Below you'll find effective electron mass and band gap of 7 crystals that contain sulfur, as calculated with PBE in ABINIT 10.8.3. All calculations start from structures already relaxed with PBEsol. Mean atomic mass in the table comes from the formula, not from the calculations. As with any calculation of this kind, it is not clear from these results whether all of these crystals can be made. Some have never been made.

```
crystal               electron mass (mₑ)  band gap (eV)  mean atomic mass (u)
CdS (zinc blende)                   0.12            1.1                  72.2
ZnCdSeS (Pmm2)                      0.11            1.0                  72.2
ZnCd5S6 (R3)                        0.14            1.3                  68.3
Ga2HgS4 (I-4)                       0.19            1.7                  66.9
Zn3Be3Te2Se3S (P31m)                0.46            2.0                  62.3
AlGaHgS4 (I-4)                      0.22            1.9                  60.8
Al2HgS4 (I-4)                       0.26            2.2                  54.7
```

Mostly, the crystals with a larger band gap also show a larger effective electron mass. An exception shows up with Al2HgS4, whose band gap of 2.2 eV is larger than that of Zn3Be3Te2Se3S (2.0 eV). Its effective electron mass, 0.26 mₑ, is nonetheless smaller than the 0.46 mₑ of Zn3Be3Te2Se3S. The largest effective electron mass in the table belongs to Zn3Be3Te2Se3S at 0.46 mₑ, and the smallest to ZnCdSeS at 0.11 mₑ. If you take the 3 crystals that contain cadmium, their effective electron mass averages 0.12 mₑ, while the rest come to 0.28 mₑ.